**Debye temperature, elastic constant C11, elastic constant C44 and elastic constant C12 in a set of crystals that contain copper**

MACE was used with MACE-MPA-0 for all entries. The table holds Debye temperature, elastic constant C11, elastic constant C44 and elastic constant C12. It covers 8 crystals that contain copper.

| crystal | elastic Debye temperature (K) | C11 (GPa) | C44 (GPa) | C12 (GPa) |
|---|---|---|---|---|
| NbAlCoCu (P4mm) | 442.86 | 218.10 | 97 | 115 |
| V13Cu3 (P4/mmm) | 395.17 | 215.25 | 64 | 133 |
| CuBr (zinc blende) | 179.64 | 48.59 | 16 | 34 |
| Mg2ZnCuO4 (P4/mmm) | 607.51 | 235.68 | 94 | 128 |
| TiTaCu2Ag (I4mm) | 264.93 | 159.32 | 69 | 97 |
| TiAlCu (I4mm) | 479.56 | 178.02 | 99 | 96 |
| TiAl2Cu (P4/mmm) | 550.74 | 199.66 | 105 | 79 |
| Al2CuPt2 (P3m1) | 267.69 | 200.60 | 34 | 118 |

Mg2ZnCuO4 has the highest Debye temperature in the table, at 607.51 K. CuBr has the lowest, at 179.64 K. A higher elastic constant C44 mostly goes with a higher Debye temperature. The link is not strict. Not every pair fits. TiAlCu has the higher elastic constant C44, 99 GPa compared with 94 GPa for Mg2ZnCuO4. Its Debye temperature, 479.56 K, is lower than the 607.51 K of Mg2ZnCuO4.